For 9 crystals that contain magnesium the calculated Fermi velocity and density of states near the Fermi level are given below. The calculations used LDA and were run in VASP. The structures used here come from earlier relaxations with PBEsol. Unlike the other columns, the mean atomic mass is taken from the formula rather than calculated.

| crystal | mean Fermi velocity (×10⁵ m/s) | DOS within 0.2 eV of the Fermi level (states/eV per atom) | mean atomic mass (u) |
|---|---|---|---|
| MgAu (CsCl type) | 13.06 | 0.3 | 111 |
| MgCuSn (half-Heusler) | 10.12 | 0.3 | 69 |
| MgPb (C2/m) | 9.46 | 0.4 | 116 |
| MgFeO2 (P4/mmm) | 3.68 | 0.5 | 28 |
| MgPd3 (Cu3Au type) | 3.58 | 1.0 | 86 |
| MgMnO2 (P4/mmm) | 3.36 | 0.3 | 28 |
| MgCuO2 (P-6m2) | 2.94 | 0.5 | 30 |
| MgCoO2 (P4/mmm) | 2.57 | 0.8 | 29 |
| LaCeMg2 (Heusler) | 0.89 | 3.6 | 82 |

There is a tendency for the Fermi velocity to go down as the density of states near the Fermi level goes up, with some exceptions. Compare MgPb and MgMnO2: density of states near the Fermi level 0.4 states/eV per atom and 0.3 states/eV per atom, Fermi velocity 9.46 ×10⁵ m/s and 3.36 ×10⁵ m/s. Here the crystal with the higher density of states near the Fermi level has the higher Fermi velocity, against the trend.